## Exercise: mean nearest-neighbour distance and c-axis thermal expansion coefficient at 300 K across crystals of space group P6_3/mmc

Using VASP with PBEsol, mean nearest-neighbour distance and c-axis thermal expansion coefficient at 300 K were computed for 11 crystals of space group P6_3/mmc, and these values make up the table below. The mean atomic mass is not a calculated result: it follows directly from the formula.

```
crystal,mean atomic mass (u),mean nearest-neighbour distance (Å),c-axis thermal expansion coefficient at 300 K (×10⁻⁶/K)
KAuTe,121,3.01,61.4
KZnP,45,2.70,41.2
KZnSb,75,2.96,50.5
InCuO2,53,1.91,2.1
Na3As,36,2.93,17.8
KLiTe,58,3.02,30.0
Li3As,24,2.53,16.4
Rh,103,2.67,8.3
CaSe,60,2.87,13.4
K3As,48,3.34,31.9
Sn,119,2.83,5.6
```

Next, set mean nearest-neighbour distance against c-axis thermal expansion coefficient at 300 K. On the whole, the crystals with a larger mean nearest-neighbour distance are those with a larger c-axis thermal expansion coefficient at 300 K. Compare Na3As with KZnP. With 2.93 Å against 2.70 Å, Na3As has the larger mean nearest-neighbour distance, and still its c-axis thermal expansion coefficient at 300 K is smaller: 17.8 ×10⁻⁶/K against 41.2 ×10⁻⁶/K. Likewise, compare Sn with Li3As. The mean nearest-neighbour distance of Sn is larger (2.83 Å versus 2.53 Å), and still its c-axis thermal expansion coefficient at 300 K of 5.6 ×10⁻⁶/K is smaller than that of Li3As, which is 16.4 ×10⁻⁶/K. Averaged over the 5 crystals that contain potassium, the c-axis thermal expansion coefficient at 300 K comes to 43.0 ×10⁻⁶/K, compared with 10.6 ×10⁻⁶/K for the rest. For KZnSb the mean nearest-neighbour distance is 2.96 Å, for Na3As it is 2.93 Å, nearly equal. Their c-axis thermal expansion coefficient at 300 K, however, is 50.5 ×10⁻⁶/K and 17.8 ×10⁻⁶/K respectively.